### Crystals that contain hafnium: volume per atom, density and band gap

This table lists the volume per atom, density and band gap of 10 crystals that contain hafnium, which I calculated with PBEsol+U in VASP 6.6.1. The mean atomic mass is not a result of the calculations. It follows directly from each formula.

```
crystal            volume per atom (Å³)  mean atomic mass (u)  density (g/cm³)  band gap (eV)
HfSnO4 (Cmmm)                    12.296                  60.2              8.1          2.299
HfZnCu2S4 (I-42m)                19.053                  62.4              5.4          1.571
ZrHfTi2O8 (P422)                 10.419                  41.1              6.6          3.195
HfTiPb2O6 (Pmm2)                 13.330                  73.7              9.2          2.361
ZrHf2TiO8 (P-42m)                10.612                  52.0              8.1          3.627
ZrHf3O8 (P-42m)                  10.855                  62.9              9.6          4.358
HfTi3O8 (Cmmm)                   11.068                  37.5              5.6          2.221
ZrHfTiGeO8 (P222)                10.320                  43.2              6.9          3.087
ZrHfGe2O8 (P422)                 10.246                  45.2              7.3          3.598
SrHf3O6 (P4/mmm)                 13.357                  71.9              8.9          0.000
```

The volume per atom is largest for HfZnCu2S4, at 19.053 Å³, and smallest for ZrHfGe2O8, at 10.246 Å³. The band gap and the volume per atom tend to run against each other: where the band gap is larger, the volume per atom is mostly smaller. Compare ZrHf3O8 with ZrHfTiGeO8. With 4.358 eV against 3.087 eV, ZrHf3O8 has a larger band gap, yet its volume per atom of 10.855 Å³ is larger than the 10.320 Å³ of ZrHfTiGeO8. The tendency likewise fails for HfTiPb2O6 against HfTi3O8. The band gap is larger for HfTiPb2O6 (2.361 eV) than for HfTi3O8 (2.221 eV), while the volume per atom is larger for HfTiPb2O6 (13.330 Å³) than for HfTi3O8 (11.068 Å³).